## Density, band gap and effective electron mass in crystals that contain aluminium

The table lists density, band gap and effective electron mass for 8 crystals that contain aluminium. All values were calculated with r2SCAN in VASP.

| crystal | density (g/cm³) | band gap (eV) | electron mass (mₑ) |
|---|---|---|---|
| La2TaAlO7 (Cmmm) | 6.33 | 1.215 | 0.33 |
| Zr2Al2O7 (C2/m) | 4.20 | 4.112 | 1.27 |
| Al7As6P (R3m) | 3.53 | 1.749 | 0.32 |
| LaLuAl2O6 (Pm) | 6.37 | 2.693 | 0.57 |
| LuAlO3 (P6_3/mmc) | 7.32 | 4.176 | 0.38 |
| AlIn4P5 (R3m) | 4.32 | 1.390 | 0.11 |
| InAlN2 (R3m) | 5.46 | 1.244 | 0.16 |
| Sc2Al2InN5 (C2/m) | 5.23 | 1.883 | 0.49 |

- Of all entries, Zr2Al2O7 shows the largest effective electron mass (1.27 mₑ) and AlIn4P5 the smallest (0.11 mₑ).
- Crystals with a larger effective electron mass mostly have a larger band gap as well.
- La2TaAlO7 and AlIn4P5 go against this. La2TaAlO7 has the larger effective electron mass (0.33 mₑ against 0.11 mₑ), yet its band gap is smaller: 1.215 eV against 1.390 eV.
- Split the table into the 4 crystals that contain oxygen and the rest. The mean effective electron mass is 0.64 mₑ in the first group and 0.27 mₑ in the second.